**Minimum optical phonon frequency and mean nearest-neighbour distance of crystals that contain iron**

Using LAMMPS with EAM, the minimum optical phonon frequency and mean nearest-neighbour distance were calculated for 14 crystals that contain iron. The table shows the results. One column is not a calculated result: the mean atomic mass, which is fixed by the formula.

```
crystal      structure  min. optical phonon at Γ (cm⁻¹)  mean atomic mass (u)  mean nearest-neighbour distance (Å)
FePd              R-3m                              106                  81.1                                 2.65
FeCoPd2           Cmmm                               55                  81.9                                 2.64
Fe3Pd2            R-3m                               56                  76.1                                 2.60
Fe2CoNiPd2        Amm2                              130                  73.7                                 2.58
Fe2Ni6Pd3Pt       Pmm2                               76                  81.5                                 2.55
FeCoNiPt          Pmmm                              147                  92.1                                 2.54
FeCo2           I4/mmm                              178                  57.9                                 2.51
Fe2CoNi3Pt2       Pmm2                               94                  92.1                                 2.50
FeCoNi            P2/m                               98                  57.8                                 2.50
Fe2Co3Ni3       Pmc2_1                               57                  58.1                                 2.50
Fe4Co2NiPt        C2/m                               89                  74.4                                 2.50
Fe2CoPd2          I4mm                              114                  76.7                                 2.50
Fe4CoNiPd2         R3m                              110                  69.2                                 2.48
Fe3Ni2            Fmmm                              -26                  57.0                                 2.43
```

At the top of the range of minimum optical phonon frequency is FeCo2 with 178 cm⁻¹. At the bottom is Fe3Ni2 with -26 cm⁻¹. Sorting by mean atomic mass does not bring the minimum optical phonon frequency into any recognisable order for this set. A reminder for the table of phonon frequencies: imaginary frequencies are written as negative numbers, and their presence means the structure is unstable in this form.